### Table of change in volume per atom, substitution energy and distance to the site's neighbours for gallium-doped crystals that contain zinc

Listed are 8 gallium-doped crystals that contain zinc with their change in volume per atom, substitution energy and distance to the site's neighbours, as calculated in MACE with MACE-MPA-0.

| crystal | crystal structure | defect | change in volume (%) | substitution energy (eV) | mean distance to neighbours (Å) |
|---|---|---|---|---|---|
| ZnSnO3 | R3c | Ga-doped, cell of 40 atoms | 0.1 | -0.750 | 1.9569 |
| ZnAg2GeSe4 | I-4 | Ga-doped, cell of 40 atoms | 0.1 | -0.694 | 2.4466 |
| ZnCuSe2 | R3m | Ga-doped, cell of 28 atoms | 1.5 | -1.620 | 2.4824 |
| Hf2ZnCuSi4 | P-4m2 | Ga-doped, cell of 32 atoms | 0.3 | 0.063 | 2.5692 |
| ZnCdTeSe | P3m1 | Ga-doped, cell of 32 atoms | 0.6 | 0.485 | 2.6573 |
| MgZnTe2 | P-4m2 | Ga-doped, cell of 32 atoms | -0.4 | 0.660 | 2.7374 |
| Zn | hcp | Ga-doped, cell of 36 atoms | 0.8 | 0.096 | 2.8337 |
| Zn5In | R32 | Ga-doped, cell of 24 atoms | 1.2 | 0.084 | 2.8463 |

- On the whole, a higher substitution energy went with a larger distance to the site's neighbours in this table.
- The comparison of Ga-doped ZnCdTeSe with Ga-doped Zn5In ran the other way. With 0.485 eV against 0.084 eV, Ga-doped ZnCdTeSe had the higher substitution energy, yet its distance to the site's neighbours of 2.6573 Å was smaller than the 2.8463 Å of Ga-doped Zn5In.
- The substitution energy ranged from -1.620 eV for Ga-doped ZnCuSe2 to 0.660 eV for Ga-doped MgZnTe2.
- Crystals that contain selenium, 3 in all, averaged -0.610 eV in substitution energy, against 0.031 eV for the remaining ones.

The defects are neutral, and their energies are for atoms exchanged with the pure elements.